### Table of maximum atomic spin moment and gap between filled and empty levels for platinum-doped crystals

The maximum atomic spin moment and gap between filled and empty levels of 9 platinum-doped crystals are listed below. They were computed with VASP 6.6.1, using r2SCAN.

| crystal | crystal structure | defect | max. spin moment of an atom (μB) | gap between filled and empty levels (eV) |
|---|---|---|---|---|
| RhBO3 | R-3c | Pt-doped, cell of 40 atoms | 0.5 | 0.000 |
| ZnS | wurtzite | Pt-doped, cell of 36 atoms | 1.0 | 0.480 |
| CoSb3 | Im-3 | Pt-doped, cell of 32 atoms | 0.3 | 0.000 |
| LiNbO3 | R3c | Pt-doped, cell of 70 atoms | 0.8 | 0.000 |
| MgO | rock salt | Pt-doped, cell of 54 atoms | 1.3 | 1.674 |
| HgS | zinc blende | Pt-doped, cell of 32 atoms | 0.9 | 0.000 |
| ZnO | wurtzite | Pt-doped, cell of 36 atoms | 1.2 | 0.626 |
| AlCuO2 | P6_3/mmc | Pt-doped, cell of 32 atoms | 0.3 | 0.000 |
| InAgS2 | I-42d | Pt-doped, cell of 32 atoms | 0.5 | 0.157 |

The maximum atomic spin moment and the gap between filled and empty levels tend to rise together. Where the maximum atomic spin moment is larger, the gap between filled and empty levels is mostly larger too. Pt-doped HgS does not fit the pattern when set beside Pt-doped InAgS2. Its maximum atomic spin moment is larger (0.9 μB against 0.5 μB). Its gap between filled and empty levels is smaller (0.000 eV against 0.157 eV).